The table below gives the c-axis lattice thermal conductivity at 300 K, volume per atom, density and formation energy of 8 crystals of space group I-4m2 that contain phosphorus, calculated with PET-OMat-S in UPET 0.3.1.

```
crystal    c-axis lattice thermal conductivity at 300 K (W/(m K))  volume per atom (Å³)  density (g/cm³)  formation energy (eV/atom)
Al3SbP2                                                      15.6                 23.67             3.09                       -0.41
GaIn2AsP2                                                    13.9                 25.47             4.74                       -0.26
In2BP3                                                        8.1                 20.69             4.46                        0.05
Al2BP3                                                       37.1                 17.58             2.48                       -0.34
Al3Sb2P                                                      17.2                 26.78             3.67                       -0.25
In3BiP2                                                       2.6                 30.60             5.57                       -0.09
In3SbP2                                                       8.0                 29.59             4.94                       -0.15
In3AsP2                                                      26.7                 27.48             4.85                       -0.23
```

In the table, In3BiP2 has the largest volume per atom and Al2BP3 the smallest volume per atom, with values of 30.60 Å³ and 17.58 Å³ respectively. The volume per atom and the density tend to rise together: crystals with a larger volume per atom mostly show a higher density. For Al3SbP2 and In2BP3 the tendency is reversed. The volume per atom is 23.67 Å³ for Al3SbP2 and 20.69 Å³ for In2BP3, while the density is 3.09 g/cm³ and 4.46 g/cm³, so that the density of Al3SbP2 is lower despite its larger volume per atom. Density, in g/cm³, is 1.6605 times the mean atomic mass in u divided by the volume per atom in Å³.